SIESTA calculations at the AM05 level were carried out for 6 crystals that contain silver, and the resulting effective electron mass and band gap are tabulated below. The geometries used here had been relaxed with PBEsol. Mean atomic masses are obtained from the formulas alone and were not calculated.

```
crystal           electron mass (mₑ)  band gap (eV)  mean atomic mass (u)
AgBiF4 (Pmn2_1)                  0.6           2.14                  65.5
InAgGe2O6 (R-3)                  0.3           1.09                  46.4
LiAgF2 (Cm)                      0.8           0.95                  38.2
NaAgBr2 (P4/mmm)                 0.2           1.05                  72.7
AgBr (rock salt)                 0.2           0.88                  93.9
Na3AgBr4 (Pm-3m)                 0.3           1.34                  62.1
```

Where the mean atomic mass is higher, the effective electron mass is, as a rule, smaller. This tendency is not followed by AgBiF4 and InAgGe2O6. Although AgBiF4 has the higher mean atomic mass (65.5 u against 46.4 u), its effective electron mass is larger (0.6 mₑ against 0.3 mₑ). The mean effective electron mass amounts to 0.2 mₑ among the 3 crystals that contain bromine and to 0.6 mₑ among the rest.